### Results for crystals of the Cu3Au type that contain tungsten: lattice parameter a, density and density of states near the Fermi level

We calculated the lattice parameter a, density and density of states near the Fermi level of 6 crystals of the Cu3Au type that contain tungsten with r2SCAN as implemented in VASP, and the values are collected in the table.

```
crystal  a (Å)  density (g/cm³)  DOS within 0.2 eV of the Fermi level (states/eV per atom)
Ag3W      4.08            12.39                                                        2.1
TaW3      4.07            18.07                                                        1.3
PtW3      3.95            20.05                                                        0.7
NiW3      3.87            17.55                                                        0.7
Zn3W      3.82            11.30                                                        0.2
Co3W      3.56            13.28                                                        0.3
```

On the whole, the density of states near the Fermi level and the lattice parameter a rose together: crystals whose density of states near the Fermi level was higher mostly also had a larger lattice parameter a. Compared with Zn3W, Co3W had a higher density of states near the Fermi level (0.3 states/eV per atom against 0.2 states/eV per atom) but a smaller lattice parameter a (3.56 Å against 3.82 Å), contrary to the trend. With 4.08 Å, Ag3W showed the largest lattice parameter a of all entries. At the other end, the lattice parameter a of Co3W was 3.56 Å.